The table below lists 14 crystals of space group R3m. For each crystal it gives the volume per atom, density and elastic constant C12. All values were calculated with SevenNet-l3i5 in SevenNet 0.13.0.

```
crystal,volume per atom (Å³),density (g/cm³),C12 (GPa)
Co4Ni2Rh,11.502,9.4,169.3
Zn4HgTe2Se3,27.270,5.8,34.1
ZrSnSe3,30.840,4.8,41.4
YSbTeSe,29.451,5.9,99.6
Al3Ga2Sb2P3,24.075,3.8,42.4
Ga2CO,12.821,5.4,138.9
SiGe4Sn5,29.241,5.2,36.9
Ga5As2P3,21.868,4.5,45.0
Nb2Co9Mo,11.941,9.4,194.5
TiAl3Ni3W,13.443,7.5,181.4
Zr2HfCrN4,11.294,8.6,195.0
Zr7NbC4,17.540,6.2,90.7
GePb2C,26.242,7.9,32.3
TaNbCo9Mo,11.916,10.5,204.2
```

Let us start with the elastic constant C12. TaNbCo9Mo has the highest elastic constant C12 in the table, at 204.2 GPa. GePb2C has the lowest, at 32.3 GPa. Now compare the elastic constant C12 with the volume per atom. Crystals with a higher elastic constant C12 mostly have a smaller volume per atom. This is a tendency, not a strict rule. The trend has exceptions, and ZrSnSe3 and GePb2C are one example. ZrSnSe3 has a higher elastic constant C12 than GePb2C (41.4 GPa versus 32.3 GPa). Still, the volume per atom of ZrSnSe3 is larger (30.840 Å³ versus 26.242 Å³). Likewise, YSbTeSe and Al3Ga2Sb2P3 do not fit the tendency. The elastic constant C12 of YSbTeSe, 99.6 GPa, is higher than the 42.4 GPa of Al3Ga2Sb2P3. Even so, YSbTeSe has the larger volume per atom. Its value is 29.451 Å³, while Al3Ga2Sb2P3 has 24.075 Å³.